For 13 crystals that contain silicon, we calculated the formation energy, density and mean nearest-neighbour distance with r2SCAN, using VASP. The results are given below. The mean atomic mass follows from the formula alone and does not depend on the calculations.

\begin{tabular}{lrrrr}
\hline
crystal & formation energy (eV/atom) & density (g/cm³) & mean nearest-neighbour distance (Å) & mean atomic mass (u) \\
\hline
Pt6Si2Ge (P-6) & -0.56 & 16.1 & 2.46 & 144.36 \\
NiPtSi2 (Pmc2\_1) & -0.58 & 9.6 & 2.32 & 77.49 \\
Ni2PdPtSi2Ge2 (Pm) & -0.44 & 9.1 & 2.36 & 77.54 \\
Pd2SiGe (Pmc2\_1) & -0.46 & 8.4 & 2.46 & 78.39 \\
W2SiGeO8 (C2/m) & -2.13 & 8.4 & 1.84 & 49.70 \\
V10Si3Pb3 (P-62m) & 0.06 & 8.1 & 2.46 & 75.95 \\
Zr3WSi2Ge2 (Pm) & -0.55 & 7.9 & 2.58 & 82.37 \\
Nb4SiCN2 (I4/mmm) & -0.48 & 7.4 & 2.26 & 54.97 \\
Si4GeSn7C4 (Cm) & 0.25 & 6.0 & 2.21 & 66.50 \\
Si5GePbC5 (Cm) & 0.34 & 5.1 & 1.96 & 40.03 \\
Zn2Cu2SiSn3P8 (C2) & -0.16 & 4.4 & 2.33 & 55.62 \\
LaYSi2O7 (C2/c) & -3.50 & 4.3 & 1.75 & 36.00 \\
Si7Ge (Amm2) & 0.00 & 2.7 & 2.36 & 33.65 \\
\hline
\end{tabular}

The mean atomic mass mostly increases together with the density. Compared with Zr3WSi2Ge2, NiPtSi2 has a higher density (9.6 g/cm³ against 7.9 g/cm³) but a lower mean atomic mass (77.49 u against 82.37 u), contrary to the trend.

Despite its heavier atoms, Zr3WSi2Ge2 has the lower density. Its volume per atom is 17.23 Å³, compared with 13.47 Å³ for NiPtSi2. The 3 crystals that contain platinum have a mean density of 11.6 g/cm³, compared with 6.3 g/cm³ for the others. Calculations of this kind do not show whether all of these crystals can be made, and some exist only on paper.